# Crystals with the Heusler structure: maximum zone-centre phonon frequency without LO shift and lattice parameter a

Here are maximum zone-centre phonon frequency without LO shift and lattice parameter a for 9 crystals with the Heusler structure. Every value was calculated with PBEsol, using the unnamed plane-wave code.

```
crystal,"max. phonon at Γ, no LO shift (cm⁻¹)",a (Å)
AlGaNi2,310.6,5.73
TaNbSi2,270.8,6.25
Ta2HgMo,188.4,6.53
AgRu2W,229.9,6.17
Cu2AgRh,216.5,5.96
LiSc2Rh,399.8,6.48
TiTaCu2,235.6,6.11
Ti2AlRu,348.7,6.20
NiCu2Bi,161.4,6.20
```

For these crystals, knowing the maximum zone-centre phonon frequency without LO shift tells you little about the lattice parameter a. Of all entries, Ta2HgMo shows the largest lattice parameter a, 6.53 Å, and AlGaNi2 the smallest, 5.73 Å.